The longitudinal speed of sound and Poisson's ratio of crystals that contain oxygen

The table below lists the calculated longitudinal speed of sound and Poisson's ratio of 12 crystals that contain oxygen, obtained with MACE-MPA-0 in MACE. Unlike the other columns, the mean atomic mass comes from the formula alone rather than from the calculations.

| crystal | structure | longitudinal speed of sound (km/s) | mean atomic mass (u) | Poisson's ratio |
|---|---|---|---|---|
| CaMgPt3O8 | R3m | 4.69 | 60 | 0.352 |
| MgZn4O5 | Imm2 | 6.12 | 37 | 0.349 |
| ZrO2 | fluorite | 7.55 | 41 | 0.341 |
| Zn2Al3GaO8 | Cm | 7.61 | 29 | 0.334 |
| TiNbO4 | P-42_1m | 7.72 | 34 | 0.332 |
| HfSiGeSnO8 | I-4m2 | 6.85 | 44 | 0.330 |
| BaNbPO2 | P4/mmm | 5.69 | 59 | 0.307 |
| ScZn2Al3O8 | R-3m | 8.19 | 27 | 0.293 |
| Sr2OsGeO6 | Fm-3m | 6.01 | 53 | 0.288 |
| ZnSiO3 | Pnma | 8.60 | 28 | 0.268 |
| Ca4CdO5 | Immm | 6.81 | 35 | 0.242 |
| Mg3ZnO4 | P4/mmm | 8.15 | 25 | 0.239 |

Of all entries, ZnSiO3 shows the highest longitudinal speed of sound, 8.60 km/s, and CaMgPt3O8 the lowest, 4.69 km/s. Broadly, crystals with a higher mean atomic mass tend to have a lower longitudinal speed of sound. Still, there are departures from the trend, such as ZrO2 and Ca4CdO5. Here ZrO2 has the higher mean atomic mass, at 41 u against 35 u, while its longitudinal speed of sound is higher, at 7.55 km/s against 6.81 km/s. Likewise, the mean atomic mass of HfSiGeSnO8 (44 u) is higher than that of MgZn4O5 (37 u), even though the longitudinal speed of sound of HfSiGeSnO8 is higher: 6.85 km/s against 6.12 km/s. The 5 crystals that contain zinc have a mean longitudinal speed of sound of 7.73 km/s, compared with 6.47 km/s for the rest.